### Crystals of space group R3m, calculated elastic constant C33 and elastic constant C44

MACE 0.3.16 calculations with MACE-MPA-0 provided the elastic constant C33 and elastic constant C44 of the 10 crystals of space group R3m in the table.

```
crystal      C33 (GPa)  C44 (GPa)
NaCu3SO           62.1        5.5
Pb4TeSeS2         62.5       31.0
BaHfSe2           77.4        6.8
Cd4HgS5           81.2       12.4
LiAgO             98.6       17.4
Si6SnC           133.1       30.0
Si9C5            253.3       64.2
Ni2CuRu          323.2       82.0
TiNb2Co7Mo3      328.2       67.4
AlB3P2N2         345.8       82.8
```

A higher elastic constant C44 tends to accompany a higher elastic constant C33, though not in every case. Although Pb4TeSeS2 has a higher elastic constant C44 than Cd4HgS5 (31.0 GPa and 12.4 GPa), its elastic constant C33 of 62.5 GPa is lower than the 81.2 GPa of Cd4HgS5.

The elastic constant C44 is highest for AlB3P2N2, at 82.8 GPa, and lowest for NaCu3SO, at 5.5 GPa. Averaged over the 3 crystals that contain sulfur, the elastic constant C44 is 16.3 GPa. Over the other crystals it is 50.1 GPa.